rSCAN calculations with VASP 6.6.1 were performed for 12 crystals of three elements, and the resulting maximum atomic spin moment and degree of spin polarisation near the Fermi level are given in the table. The geometries used here were obtained from an earlier relaxation with PBEsol.

| crystal | max. spin moment of an atom (μB) | degree of spin polarisation (%) |
|---|---|---|
| Cr2AlAs (P2_1) | 2.0 | 16.3 |
| Nb2VN3 (Immm) | 1.8 | 28.1 |
| ZrCo2Sn (Heusler) | 1.2 | 98.6 |
| VW2N3 (Immm) | 1.9 | 48.2 |
| Mn4AlGa3 (Pmmm) | 2.8 | 39.5 |
| InCoNi (P3m1) | 1.5 | 42.3 |
| BiFeO3 (R3c) | 3.9 | 32.1 |
| Co4NiRu3 (Amm2) | 1.8 | 3.7 |
| Co5Ni2Pt3 (P4/mmm) | 2.1 | 68.6 |
| Co3Ni3Pt2 (P4mm) | 2.0 | 69.0 |
| Fe3ReN (Pm-3m) | 2.2 | 35.7 |
| FeCoNi2 (F-43m) | 2.9 | 73.1 |

Within this table, the maximum atomic spin moment shows no systematic dependence on the degree of spin polarisation near the Fermi level.